## Comparing elastic constant C44 and longitudinal speed of sound across crystals of space group P6_3/mmc

Below are 7 crystals of space group P6_3/mmc. Their elastic constant C44 and longitudinal speed of sound come from calculations with PET-OMat-S in UPET.

```
crystal  C44 (GPa)  longitudinal speed of sound (km/s)
Na3Bi          6.3                               2.850
Na3Sb          7.3                               3.506
Na3As          8.8                               3.994
Na3P          10.7                               4.953
Li9Si4        24.1                               7.211
Pt2Sn3        26.5                               3.530
Al3Co         56.3                               6.919
```

The elastic constant C44 is highest for Al3Co, at 56.3 GPa. It is lowest for Na3Bi, at 6.3 GPa. There is a trend in the table. Crystals with a higher elastic constant C44 tend to have a higher longitudinal speed of sound. The trend does not hold for Pt2Sn3 and Na3P. Pt2Sn3 has an elastic constant C44 of 26.5 GPa and Na3P one of 10.7 GPa. Still, the longitudinal speed of sound of Pt2Sn3 is lower: 3.530 km/s against 4.953 km/s. In the series Na3P 10.7 GPa, Na3As 8.8 GPa, Na3Sb 7.3 GPa, Na3Bi 6.3 GPa, one element moves down its group. The elastic constant C44 goes down every time.